Crystals of three elements: mean nearest-neighbour distance and formation energy

The table lists mean nearest-neighbour distance and formation energy for 9 crystals of three elements. All values were calculated with r2SCAN in VASP.

| crystal | structure | mean nearest-neighbour distance (Å) | formation energy (eV/atom) |
|---|---|---|---|
| Si4GeSn3 | Cmm2 | 2.488 | 0.1431 |
| Si2GeP4 | P2_1/m | 2.242 | 0.1265 |
| CdHgAs4 | F222 | 2.536 | −0.0572 |
| Li2AgAu | Heusler | 2.695 | −0.3794 |
| Si3Sn3N8 | Pm | 1.813 | −0.4471 |
| Zr3GeSn2 | Cm | 2.824 | −0.5010 |
| LuVSe4 | I4_1/amd | 2.358 | −1.1126 |
| WSnO5 | I4mm | 1.860 | −1.8584 |
| YSc2N3 | P4/mmm | 2.267 | −2.0818 |

The formation energy is highest for Si4GeSn3 (0.1431 eV/atom) and lowest for YSc2N3 (−2.0818 eV/atom). Sorting by mean nearest-neighbour distance gives no clear order in the formation energy. 3 crystals contain silicon. Their mean formation energy is −0.0592 eV/atom. For the others it is −0.9984 eV/atom.